**Density and mean nearest-neighbour distance of crystals of four elements**

This table covers 8 crystals of four elements. It gives their density and mean nearest-neighbour distance, calculated with PBEsol. The program was VASP.

```
crystal               density (g/cm³)  mean nearest-neighbour distance (Å)
KNa3Mg4Sb4 (I4mm)               3.396                                3.024
In3Ag2Au3Pd4 (P-3m1)           12.981                                2.750
Cd3Hg3Te4S2 (Pm)                6.712                                2.674
Co3CuAg2Sn2 (Pmm2)              9.938                                2.658
Al2In2As3N (R3m)                4.926                                2.322
ZrNb3WC5 (R3m)                  9.146                                2.216
YSc2Ga2N5 (Immm)                5.700                                2.173
Ba2FeCuO6 (Fm-3m)               6.695                                2.083
```

There is no clear link between the mean nearest-neighbour distance and the density in these data. The highest density belongs to In3Ag2Au3Pd4, at 12.981 g/cm³. The lowest density belongs to KNa3Mg4Sb4, at 3.396 g/cm³.

Not every crystal here has been made. Calculations of this kind cannot tell which ones can be.